For 12 films with (111) faces, the maximum atomic spin moment and work function were calculated with PBE using SIESTA. The results are collected in the following table. All calculations were performed on structures that had been relaxed beforehand with PBEsol.

```
crystal       crystal structure                    film  max. spin moment of an atom (μB)  work function (eV)
Ni(111)                     fcc                  10.0 Å                             0.656               4.960
FePd3(111)           Cu3Au type                  11.0 Å                             3.408               4.889
MnNi3(111)           Cu3Au type                   8.1 Å                             3.557               4.666
GaFe3(111)           Cu3Au type                   8.3 Å                             2.539               4.587
MnPt3(111)                    –  9 Å, Mn at the surface                             4.032               5.057
Fe(111)                     bcc                   4.0 Å                             3.030               3.550
Mn3Ge(111)           Cu3Au type                   8.3 Å                             2.412               4.284
TaMnPt6(111)                  –  9 Å, Ta at the surface                             3.824               5.271
Fe3Ge(111)           Cu3Au type                   8.3 Å                             2.338               4.429
Fe3Pt(111)           Cu3Au type                   4.2 Å                             2.909               4.708
Co3Mo(111)           Cu3Au type                   8.2 Å                             0.679               4.857
Co3Au(111)           Cu3Au type                   6.3 Å                             1.750               4.790
```

- For the crystals listed, the maximum atomic spin moment gives no reliable indication of the work function.
- The largest maximum atomic spin moment in the table belongs to MnPt3(111) (4.032 μB), the smallest to Ni(111) (0.656 μB).
- Among the crystals in the table, 3 contain platinum. Their mean maximum atomic spin moment is 3.588 μB, while that of the rest is 2.263 μB.